# Band gap and effective hole mass across a set of crystals of four elements

In the following table, 14 crystals of four elements are compared by their band gap and effective hole mass. These values come from calculations with PBE in SIESTA 5.4.2. A separate method, PBEsol, was used to relax the crystal structures before these calculations were made. The mean atomic mass does not come from the calculations, since it is fixed by the chemical formula.

| crystal | band gap (eV) | hole mass (mₑ) | mean atomic mass (u) |
|---|---|---|---|
| NaLiB2H8 (Amm2) | 6.618 | 1.39 | 5.0 |
| Mg2SiSnN4 (I-4) | 2.300 | 1.07 | 31.4 |
| LaYSc2O6 (P4/mmm) | 2.604 | 0.71 | 41.4 |
| Y2HfTiO7 (Cm) | 4.229 | 1.56 | 46.9 |
| YSc2In2N5 (Immm) | 1.199 | 0.43 | 47.8 |
| Zr2SnPbO8 (Cmm2) | 1.299 | 1.81 | 53.0 |
| HfAl2PbO6 (I-42m) | 2.446 | 0.76 | 53.6 |
| BaTi2PbO6 (Pm) | 1.926 | 0.61 | 53.6 |
| HfSnPb2O6 (I4/m) | 2.356 | 0.92 | 80.8 |
| Al2InSb2As (Imm2) | 0.902 | 0.14 | 81.2 |
| Zn3Pb2SeS4 (R3m) | 0.453 | 0.41 | 81.8 |
| Mg2Hg2TeSe3 (Pm) | 0.420 | 0.16 | 101.8 |
| Sc4PdPt3Sb4 (P-43m) | 0.482 | 0.27 | 113.2 |
| Pb5TeSe2S2 (I4mm) | 0.381 | 0.19 | 138.6 |

Crystals with a larger band gap mostly have a larger effective hole mass as well, although this is a tendency and not a strict rule. LaYSc2O6 and Zr2SnPbO8 go against this tendency. LaYSc2O6 has the larger band gap of the two (2.604 eV against 1.299 eV), but its effective hole mass (0.71 mₑ) is smaller than that of Zr2SnPbO8 (1.81 mₑ). The largest effective hole mass is found for Zr2SnPbO8 and the smallest for Al2InSb2As, with values of 1.81 mₑ and 0.14 mₑ.